### A table of shear modulus, transverse speed of sound and volume per atom for crystals of three elements

Below are 11 crystals of three elements. For each one the table gives the shear modulus, transverse speed of sound and volume per atom, as calculated with MACE-MPA-0 in MACE 0.3.16.

| crystal | shear modulus (GPa) | transverse speed of sound (km/s) | volume per atom (Å³) |
|---|---|---|---|
| TiCo2Ni (P4/mmm) | 115 | 3.806 | 11.8 |
| WSiC2 (P3m1) | 84 | 3.158 | 11.4 |
| SiPbO3 (cubic perovskite) | 70 | 2.820 | 10.7 |
| Fe2CoCu (Cmmm) | 62 | 2.735 | 11.7 |
| Ir4SiGe (R-3m) | 79 | 2.264 | 15.6 |
| Ta3Nb3Zn4 (Amm2) | 46 | 2.070 | 16.7 |
| Lu3MgO (Pm-3m) | 37 | 2.067 | 21.5 |
| GeSnS4 (P222_1) | 12 | 1.903 | 27.3 |
| Ba3ZnO (Pm-3m) | 15 | 1.756 | 33.3 |
| MnCdTe2 (P-4m2) | 13 | 1.593 | 34.8 |
| Hg3Te2Se (P3m1) | 14 | 1.382 | 35.1 |

Crystals with a higher transverse speed of sound tend to have a smaller volume per atom, though there are exceptions. Counterexample: TiCo2Ni, transverse speed of sound 3.806 km/s, volume per atom 11.8 Å³, against SiPbO3, transverse speed of sound 2.820 km/s, volume per atom 10.7 Å³. The transverse speed of sound is higher for TiCo2Ni, the volume per atom larger.

Of the crystals listed, 3 contain silicon. Their mean volume per atom is 12.6 Å³, while the others have a mean of 24.0 Å³. Of all entries, Hg3Te2Se has the largest volume per atom at 35.1 Å³, and SiPbO3 has the smallest volume per atom at 10.7 Å³.